The density and basal-plane product of resistivity and mean free path of 12 crystals of three elements were calculated with PBEsol, using VASP, and are collected in the table.

```
crystal            density (g/cm³)  basal-plane product of resistivity and mean free path (×10⁻¹⁶ Ω m²)
InAu2Pd (P3m1)                14.5                                                               10.194
AlIrMo2 (P4/mmm)              11.6                                                               13.093
NiPtSi2 (P4mm)                10.0                                                               19.302
Al2CuIr (P3m1)                 9.1                                                                8.938
Al2CuRh3 (P4/mmm)              9.1                                                                9.496
Ga2Cu3Ag (P3m1)                8.8                                                                7.480
Ba2SrHg3 (P-3m1)               8.1                                                               16.434
NbCrGe (P3m1)                  7.8                                                               12.497
AlNiCu (I4mm)                  7.0                                                                7.181
NbVC2 (R-3m)                   7.0                                                                8.476
AlCo2Si2 (P-3m1)               5.5                                                               12.028
ScAl3Ni2 (P-3m1)               4.7                                                               11.346
```

Of all the entries, NiPtSi2 has the largest basal-plane product of resistivity and mean free path, at 19.302 ×10⁻¹⁶ Ω m². The smallest is that of AlNiCu, at 7.181 ×10⁻¹⁶ Ω m². In this table the basal-plane product of resistivity and mean free path and the density show no clear relation. The 4 crystals that contain copper have a mean basal-plane product of resistivity and mean free path of 8.274 ×10⁻¹⁶ Ω m². The others average 12.921 ×10⁻¹⁶ Ω m².